Calculation record: minimum direct gaps of crystals that contain bromine

Calculations with HSE06@PBE in GPAW gave the minimum direct gaps of 15 crystals that contain bromine, which the table reports. Before these calculations, all structures had been relaxed with PBEsol. The mean atomic mass is taken from the formula, not calculated.

```
crystal,minimum direct gap (eV),mean atomic mass (u)
In2BrN (R3m),1.37,80.89
Cs2SnBr6 (Fm-3m),2.36,95.99
Li3Ag3I5Br (P3m1),2.70,88.24
RbInBr4 (P2_1/c),3.05,86.65
Cs3Bi2Br9 (P-3m1),3.13,109.70
Cs2Pb2Br3F3 (Pmm2),3.69,97.69
BaBiBrO2 (I4mm),3.71,91.64
CsCdBr3 (P6_3/mmc),4.06,97.01
NaBr (Cmcm),4.86,51.45
Sr2H2BrCl (P4mm),5.05,48.77
NaBr (rock salt),5.31,51.45
KMgHBr2 (Pmmm),5.55,44.84
Ca5Br8Cl2 (P4/n),5.88,60.70
Li3BrO (Pm-3m),6.00,23.34
Na4BrCl3 (Pm-3m),6.13,34.78
```

The minimum direct gap is largest for Na4BrCl3, at 6.13 eV, and smallest for In2BrN, at 1.37 eV. Crystals with a higher mean atomic mass tend to have a smaller minimum direct gap. Compared with In2BrN, Cs2Pb2Br3F3 has a higher mean atomic mass (97.69 u against 80.89 u) but a minimum direct gap that is larger (3.69 eV against 1.37 eV). This pair runs against the tendency. Some of these crystals exist only on paper. Calculations like these do not show which of them can be made.